Below are 9 films that contain arsenic. We calculated their surface energy, band gap and mean nearest-neighbour distance with PBE, using GPAW.

```json
[
  {"crystal": "AlIn4As5(010)", "crystal structure": "Cm", "film": "4.3 Å", "surface energy (J/m²)": 0.40, "band gap (eV)": 1.63, "mean nearest-neighbour distance (Å)": 2.55},
  {"crystal": "AlGa2As3(010)", "crystal structure": "Imm2", "film": "12.2 Å", "surface energy (J/m²)": 0.55, "band gap (eV)": 1.00, "mean nearest-neighbour distance (Å)": 2.48},
  {"crystal": "AlGa2Sb2As(100)", "crystal structure": "Imm2", "film": "8.6 Å", "surface energy (J/m²)": 0.50, "band gap (eV)": 0.53, "mean nearest-neighbour distance (Å)": 2.58},
  {"crystal": "Al2GaAs3(010)", "crystal structure": "Imm2", "film": "6.1 Å", "surface energy (J/m²)": 0.77, "band gap (eV)": 0.34, "mean nearest-neighbour distance (Å)": 2.47},
  {"crystal": "Ga2SbAs(11-20)", "crystal structure": "R3m", "film": "6.4 Å", "surface energy (J/m²)": 0.49, "band gap (eV)": 0.18, "mean nearest-neighbour distance (Å)": 2.54},
  {"crystal": "Ba2AlAs(010)", "crystal structure": "Amm2", "film": "10.2 Å", "surface energy (J/m²)": 0.60, "band gap (eV)": 0.00, "mean nearest-neighbour distance (Å)": 3.01},
  {"crystal": "SrAg4As2(10-11)", "crystal structure": "R-3m", "film": "11.8 Å", "surface energy (J/m²)": 0.86, "band gap (eV)": 0.00, "mean nearest-neighbour distance (Å)": 2.71},
  {"crystal": "WAs(10-10)", "crystal structure": "wurtzite", "film": "5.2 Å", "surface energy (J/m²)": 0.56, "band gap (eV)": 0.00, "mean nearest-neighbour distance (Å)": 2.53},
  {"crystal": "NbVAs4(010)", "crystal structure": "Cm", "film": "6.7 Å", "surface energy (J/m²)": 1.45, "band gap (eV)": 0.00, "mean nearest-neighbour distance (Å)": 2.52}
]
```

Crystals with a larger band gap tend to have a lower surface energy. Compare AlGa2As3(010) (band gap 1.00 eV, surface energy 0.55 J/m²) with Ga2SbAs(11-20) (band gap 0.18 eV, surface energy 0.49 J/m²). AlGa2As3(010) has the larger band gap, yet the higher surface energy. Likewise, Al2GaAs3(010) does not follow the trend when set against WAs(10-10). Its band gap is larger (0.34 eV versus 0.00 eV). But its surface energy is higher (0.77 J/m² versus 0.56 J/m²). 5 crystals in the table contain aluminium. Their mean band gap is 0.70 eV. For the others, the mean is 0.04 eV.